# Crystals that contain iron, calculated formation energies

For 19 crystals that contain iron, formation energies were calculated with PBEsol using SIESTA. The results are tabulated below. The mean atomic mass is derived from the formula rather than computed.

| crystal | structure | formation energy (eV/atom) | mean atomic mass (u) |
|---|---|---|---|
| Sr2CdFeO4 | I4/mmm | -2.14 | 50.94 |
| Ba3FeN3 | P6_3/m | -0.93 | 72.84 |
| YFeNi2Pt2 | Amm2 | -0.49 | 108.72 |
| VAlFe2 | Heusler | -0.45 | 47.40 |
| FeSiGe | Cmmm | -0.23 | 52.19 |
| FeNiGe2 | Pmn2_1 | -0.19 | 64.95 |
| Fe2Ni2PdPt3 | Cmmm | -0.16 | 115.09 |
| FePt3B4 | Cm | -0.06 | 85.54 |
| Fe6CoPt | Amm2 | -0.04 | 73.64 |
| FeCoNi | I4mm | 0.00 | 57.82 |
| Fe9Pd2Pt | P4/mmm | 0.04 | 75.88 |
| Fe6Si3SnPb2 | P3m1 | 0.04 | 79.37 |
| Fe2Te3 | P-31c | 0.05 | 98.90 |
| MnFeNi2 | I-4m2 | 0.05 | 57.04 |
| MnFe2 | Fmmm | 0.06 | 55.54 |
| FeCo2Pd4 | R-3m | 0.06 | 85.63 |
| FeCo3Pt2 | P3m1 | 0.06 | 103.80 |
| FeCo | WC type | 0.10 | 57.39 |
| Fe3NiP | Pm-3m | 0.57 | 51.44 |

No clear link between the mean atomic mass and the formation energy appears here. Sr2CdFeO4 and Fe3NiP match closely in mean atomic mass, at 50.94 u and 51.44 u, while their formation energy values, -2.14 eV/atom and 0.57 eV/atom, are clearly apart.